### Crystals that contain hafnium compared by effective hole mass and band gap

Using rev-vdW-DF2 in VASP, effective hole mass and band gap were calculated for 6 crystals that contain hafnium, and the table gives the results. The crystal structures were relaxed beforehand with another method, r2SCAN. The mean atomic mass needs no calculation of the crystal, since the formula fixes it.

| crystal | hole mass (mₑ) | mean atomic mass (u) | band gap (eV) |
|---|---|---|---|
| Zr3HfSe8 (P1) | 0.287 | 90.3 | 0.62 |
| ZrHf3Se8 (P1) | 0.269 | 104.9 | 0.67 |
| ZrHfSe4 (Pc) | 0.281 | 97.6 | 0.68 |
| HfSe2 (Pca2_1) | 0.262 | 112.1 | 0.77 |
| BaHf2SnO6 (P4/mmm) | 0.533 | 70.9 | 2.85 |
| HfO2 (Pca2_1) | 1.909 | 70.2 | 4.38 |

Ranking the crystals by effective hole mass gives the opposite sequence to ranking them by mean atomic mass, with no exception. On average, the effective hole mass is 0.279 mₑ for the 3 crystals that contain zirconium and 0.901 mₑ for the others.